### Crystals of two elements: calculated elastic constant C12 and transverse speed of sound

The following table contains calculated elastic constant C12 and transverse speed of sound for 10 crystals of two elements. All calculations used EAM and were run in LAMMPS.

| crystal | C12 (GPa) | transverse speed of sound (km/s) |
|---|---|---|
| TiMo3 (Pm-3n) | 131.7 | 3.60 |
| CoNi2 (CdI2 type) | 126.7 | 2.96 |
| TaW7 (Im-3m) | 202.4 | 2.75 |
| CoCu (P-3m1) | 124.0 | 2.56 |
| Co11Pd3 (P3m1) | 158.0 | 2.45 |
| CuAg (P3m1) | 124.7 | 2.17 |
| TaCu5 (P6_322) | 116.1 | 2.08 |
| CoPt (NiAs type) | 208.9 | 2.01 |
| Ta2Co (I4/mcm) | 178.8 | 1.82 |
| Ta7Cu6 (R-3m) | 118.3 | 1.46 |

The transverse speed of sound ranges from 1.46 km/s for Ta7Cu6 to 3.60 km/s for TiMo3. For the crystals considered here, knowing the elastic constant C12 gives little indication of the transverse speed of sound. The mean transverse speed of sound is 2.03 km/s for the 4 crystals that contain tantalum and 2.62 km/s for those that do not.